## Distance to the site's neighbours, change in volume per atom, gap between filled and empty levels and maximum atomic spin moment of point defects in crystals that contain oxygen

We calculate the distance to the site's neighbours, change in volume per atom, gap between filled and empty levels and maximum atomic spin moment of 16 point defects in crystals that contain oxygen with PBE, running the unnamed code, and collect the results in this table.

```json
[
  {"crystal": "BaSrHf2O6", "crystal structure": "Cmmm", "defect": "12.5% Fe", "mean distance to neighbours (Å)": 2.01, "change in volume (%)": -1.7, "gap between filled and empty levels (eV)": 0.38, "max. spin moment of an atom (μB)": 2.96},
  {"crystal": "SrWO4", "crystal structure": "I4_1/amd", "defect": "25% V", "mean distance to neighbours (Å)": 1.72, "change in volume (%)": -1.1, "gap between filled and empty levels (eV)": 0.13, "max. spin moment of an atom (μB)": 0.21},
  {"crystal": "Cd2SnO4", "crystal structure": "Pbam", "defect": "Cu-doped, cell of 28 atoms", "mean distance to neighbours (Å)": 2.27, "change in volume (%)": -1.0, "gap between filled and empty levels (eV)": 0.00, "max. spin moment of an atom (μB)": 0.54},
  {"crystal": "ZrHfTi2O8", "crystal structure": "Pmm2", "defect": "V-doped, cell of 24 atoms", "mean distance to neighbours (Å)": 1.96, "change in volume (%)": -0.5, "gap between filled and empty levels (eV)": 0.06, "max. spin moment of an atom (μB)": 0.74},
  {"crystal": "In4SiGe3O14", "crystal structure": "R-3m", "defect": "Al-doped, cell of 44 atoms", "mean distance to neighbours (Å)": 1.92, "change in volume (%)": -0.1, "gap between filled and empty levels (eV)": 0.00, "max. spin moment of an atom (μB)": 0.08},
  {"crystal": "MgRh2O4", "crystal structure": "spinel", "defect": "Cu-doped, cell of 56 atoms", "mean distance to neighbours (Å)": 2.07, "change in volume (%)": -0.1, "gap between filled and empty levels (eV)": 0.00, "max. spin moment of an atom (μB)": 0.19},
  {"crystal": "SrHfO3", "crystal structure": "I4/mcm", "defect": "Bi-doped, cell of 40 atoms", "mean distance to neighbours (Å)": 2.83, "change in volume (%)": 0.1, "gap between filled and empty levels (eV)": 0.00, "max. spin moment of an atom (μB)": 0.22},
  {"crystal": "Ta2O5", "crystal structure": "Cmmm", "defect": "N-doped, +1.5% biaxial strain in the (001) plane, cell of 28 atoms", "mean distance to neighbours (Å)": 1.97, "change in volume (%)": 0.2, "gap between filled and empty levels (eV)": 1.07, "max. spin moment of an atom (μB)": 0.53},
  {"crystal": "W3MoO12", "crystal structure": "P4", "defect": "4.17% N", "mean distance to neighbours (Å)": 1.79, "change in volume (%)": 0.4, "gap between filled and empty levels (eV)": 0.00, "max. spin moment of an atom (μB)": 0.41},
  {"crystal": "LaCuO2", "crystal structure": "R-3m", "defect": "12.5% Zn", "mean distance to neighbours (Å)": 1.87, "change in volume (%)": 0.6, "gap between filled and empty levels (eV)": 0.00, "max. spin moment of an atom (μB)": 0.09},
  {"crystal": "ZrHf3O8", "crystal structure": "P1", "defect": "N-doped, cell of 24 atoms", "mean distance to neighbours (Å)": 2.16, "change in volume (%)": 0.6, "gap between filled and empty levels (eV)": 0.96, "max. spin moment of an atom (μB)": 0.59},
  {"crystal": "Mg2SiSnO6", "crystal structure": "R3", "defect": "Al-doped, cell of 40 atoms", "mean distance to neighbours (Å)": 1.95, "change in volume (%)": 1.3, "gap between filled and empty levels (eV)": 0.00, "max. spin moment of an atom (μB)": 0.05},
  {"crystal": "MnAlO3", "crystal structure": "P-1", "defect": "F-doped, cell of 30 atoms", "mean distance to neighbours (Å)": 2.01, "change in volume (%)": 1.6, "gap between filled and empty levels (eV)": 0.46, "max. spin moment of an atom (μB)": 3.79},
  {"crystal": "CaSb2O6", "crystal structure": "P-31m", "defect": "16.7% N", "mean distance to neighbours (Å)": 2.09, "change in volume (%)": 1.9, "gap between filled and empty levels (eV)": 1.08, "max. spin moment of an atom (μB)": 0.68},
  {"crystal": "Si2GeO6", "crystal structure": "C2", "defect": "12.5% Ga", "mean distance to neighbours (Å)": 1.84, "change in volume (%)": 2.1, "gap between filled and empty levels (eV)": 0.04, "max. spin moment of an atom (μB)": 0.15},
  {"crystal": "HfGeO4", "crystal structure": "I4_1/a", "defect": "Bi-doped, cell of 24 atoms", "mean distance to neighbours (Å)": 2.12, "change in volume (%)": 5.7, "gap between filled and empty levels (eV)": 0.00, "max. spin moment of an atom (μB)": 0.14}
]
```

In most cases, a crystal whose maximum atomic spin moment is larger also has a larger gap between filled and empty levels. Compare Cu-doped Cd2SnO4 with Si2GeO6 with 12.5% Ga: Cu-doped Cd2SnO4 has a larger maximum atomic spin moment (0.54 μB against 0.15 μB), and still its gap between filled and empty levels is smaller (0.00 eV against 0.04 eV). V-doped ZrHfTi2O8 also breaks the tendency: its maximum atomic spin moment of 0.74 μB is larger than the 0.53 μB of N-doped Ta2O5, yet its gap between filled and empty levels of 0.06 eV is smaller than the 1.07 eV of N-doped Ta2O5.